### Crystals of space group I-42m that contain sulfur: computed band gaps

For 15 crystals of space group I-42m that contain sulfur, the band gaps were calculated with HSE06@PBE using GPAW 26.7.0, and the results are collected in the following table. All calculations start from structures relaxed earlier with PBE. No calculation is needed for the mean atomic mass, which is given by the formula.

```
crystal    band gap (eV)  mean atomic mass (u)
In2TlSbS4            1.4                  85.5
BaZrAl2S6            1.4                  47.5
InTl2SbS4            1.6                  96.7
NaAg2SbS4            1.7                  61.1
Zr3HfS8              2.1                  59.1
Zn4TeSe2S            2.1                  72.4
KAg2PS4              2.3                  51.8
Li2ZnSnS4            2.7                  40.8
ZnGa2S4              2.8                  47.6
Mg4TeSe2S            3.2                  51.9
Mg2ZnCdS4            3.3                  44.3
KLi2PS4              3.6                  26.5
Rb3NbS4              3.7                  59.7
KNa2PS4              3.8                  30.5
Li3PS4               3.9                  22.5
```

Where the band gap is larger, the mean atomic mass is mostly lower. Rb3NbS4 and BaZrAl2S6 run against this tendency: the band gap of Rb3NbS4 is larger (3.7 eV against 1.4 eV), yet its mean atomic mass is higher (59.7 u against 47.5 u). The 3 crystals that contain antimony have a mean band gap of 1.6 eV, the others one of 2.9 eV.